Computed work function, surface energy and density of states near the Fermi level for films with (111) faces

This table gives calculated values, not measured ones: the work function, surface energy and density of states near the Fermi level of 7 films with (111) faces, obtained with PBEsol in PySCF.

| crystal | crystal structure | film | work function (eV) | surface energy (J/m²) | DOS within 0.2 eV of the Fermi level (states/eV per atom) |
|---|---|---|---|---|---|
| LaB6(111) | Pm-3m | 9.5 Å | 4.25 | 1.764 | 0.1 |
| Cu(111) | fcc | 12.4 Å | 5.08 | 1.571 | 0.3 |
| Al3Rh(111) | Cu3Au type | 4.4 Å | 4.98 | 0.965 | 0.4 |
| GdPt3(111) | Cu3Au type | 11.8 Å | 4.34 | 1.805 | 0.9 |
| Mo(111) | bcc | 7.2 Å | 4.24 | 3.465 | 0.9 |
| Ir(111) | fcc | 6.6 Å | 2.01 | 4.250 | 1.3 |
| Pd(111) | fcc | 13.4 Å | 5.29 | 1.736 | 2.2 |

In general, the work function falls as the surface energy rises, although not in every case. Counter to this tendency, the work function of Pd(111) (5.29 eV) is larger than that of Al3Rh(111) (4.98 eV), even though the surface energy of Pd(111) is higher (1.736 J/m² vs 0.965 J/m²).